The table lists the formation energy and mean nearest-neighbour distance of 11 crystals that contain zirconium, as calculated with PBEsol in SIESTA.

```
crystal         structure  formation energy (eV/atom)  mean nearest-neighbour distance (Å)
ZrPtSi       half-Heusler                       -1.06                                 2.63
ZrTa3Si4               Pm                       -0.61                                 2.52
Zr3HfAlInN2          P3m1                       -1.32                                 2.44
ZrMoS4               Cmmm                       -1.08                                 2.41
ZrHf3N4              Cmmm                       -2.19                                 2.24
Ca2ZrHfO6          P4/mmm                       -3.38                                 2.21
ZrWN2                 P-6                       -1.38                                 2.09
Zr2HfTiO8           I-42m                       -3.54                                 1.98
ZrTiO4               P2/c                       -3.35                                 1.95
ZrGeO4               P2/c                       -2.47                                 1.94
ZrSiGeO6               P2                       -2.43                                 1.71
```

Among the crystals listed, the formation energy is highest for ZrTa3Si4 at -0.61 eV/atom and lowest for Zr2HfTiO8 at -3.54 eV/atom. A tendency is seen for the formation energy to be higher in crystals whose mean nearest-neighbour distance is larger. Ca2ZrHfO6 does not follow this tendency. Compared with ZrSiGeO6, it has the larger mean nearest-neighbour distance (2.21 Å against 1.71 Å), but the lower formation energy (-3.38 eV/atom against -2.43 eV/atom). For ZrHf3N4 and Ca2ZrHfO6, the mean nearest-neighbour distance is almost the same (2.24 Å, 2.21 Å), whereas the formation energy is clearly different (-2.19 eV/atom, -3.38 eV/atom). The mean formation energy is -3.03 eV/atom for the 5 crystals that contain oxygen and -1.27 eV/atom for all others in the table.